**Band gaps in a set of crystals that contain oxygen**

Using Quantum ESPRESSO with LDA, we calculated the band gaps for 7 crystals that contain oxygen. The table shows what came out. The crystal structures had been relaxed with rev-vdW-DF2 before these calculations. The mean atomic mass in the table is not a result of the calculations. It follows directly from the formula.

| crystal | band gap (eV) | mean atomic mass (u) |
|---|---|---|
| PbHClO (C2/m) | 2.7 | 64.9 |
| Sn2OF2 (C2/m) | 2.4 | 58.3 |
| MgSnO2 (P4mm) | 1.6 | 43.8 |
| CaSnO2 (P4mm) | 1.4 | 47.7 |
| SrSnO2 (P4mm) | 1.1 | 59.6 |
| LiAlO2 (P4mm) | 0.8 | 16.5 |
| FeClO (Pmmn) | 0.0 | 35.8 |

On the whole, the band gap goes up with the mean atomic mass: where the mean atomic mass is higher, the band gap tends to be larger too. The tendency does not hold everywhere. Compare SrSnO2 and MgSnO2: the mean atomic mass is 59.6 u for SrSnO2 and 43.8 u for MgSnO2, while the band gap is 1.1 eV for SrSnO2 and 1.6 eV for MgSnO2, so the band gap of SrSnO2 is smaller. Replacing one element by heavier members of its group, MgSnO2 1.6 eV, CaSnO2 1.4 eV, SrSnO2 1.1 eV, lowers the band gap each time. Of the crystals in the table, PbHClO has the largest band gap, at 2.7 eV, and FeClO has the smallest band gap, at 0.0 eV.